Net spin moment per atom and density of states near the Fermi level of crystals of space group P3m1

Here we present net spin moment per atom and density of states near the Fermi level for 8 crystals of space group P3m1, all calculated with RPBE in SIESTA. Structural relaxation was done separately, with PBEsol.

| crystal | net moment per atom (μB) | DOS within 0.2 eV of the Fermi level (states/eV per atom) |
|---|---|---|
| MnSnAsN | 0.71 | 0.3 |
| CoNiCu | 0.73 | 1.0 |
| MnSnPN | 0.53 | 0.5 |
| CoNiPd | 0.94 | 1.2 |
| CoCuAg | 0.55 | 0.8 |
| AlCoRh | 0.37 | 0.9 |
| MnSnBiN | 1.00 | 0.5 |
| NiCuAg | 0.07 | 0.6 |

Across these crystals, the net spin moment per atom gives little guide to the density of states near the Fermi level. The calculations say nothing about whether each of these crystals can be made, and a few are so far only on paper.